Table of crystals of space group P4mm: elastic constant C33, elastic constant C12 and elastic constant C13

With PET-MAD-S 1.6 in UPET, the elastic constant C33, elastic constant C12 and elastic constant C13 were calculated for 11 crystals of space group P4mm. The results are listed in the table.

| crystal | C33 (GPa) | C12 (GPa) | C13 (GPa) |
|---|---|---|---|
| Cs2Na2PBr | 24.91 | 1 | 9.96 |
| Rb2Na2PBr | 25.58 | 0 | 12.12 |
| K2Na2PBr | 21.93 | -2 | 12.55 |
| Ca4AlBi | 67.37 | 21 | 21.93 |
| BaCd2AsP | 58.39 | 15 | 27.04 |
| Ag4SbAs | 115.58 | 62 | 61.05 |
| La2Ga4Pd3Ir | 145.25 | 64 | 99.39 |
| HfTaZnPt | 208.75 | 210 | 140.44 |
| TiTaZnPt | 224.11 | 207 | 140.54 |
| TiNbPtRu | 273.13 | 136 | 165.35 |
| Ta2NbRu4W | 285.02 | 118 | 177.73 |

- Crystals with a higher elastic constant C13 mostly have a higher elastic constant C33 as well. This is a tendency, not a strict rule.
- One exception is K2Na2PBr compared with Cs2Na2PBr: K2Na2PBr has the higher elastic constant C13 of the two (12.55 GPa against 9.96 GPa), yet its elastic constant C33 is lower (21.93 GPa against 24.91 GPa).
- For K2Na2PBr 12.55 GPa, Rb2Na2PBr 12.12 GPa, Cs2Na2PBr 9.96 GPa, a single element moves down its group. Each step lowers the elastic constant C13.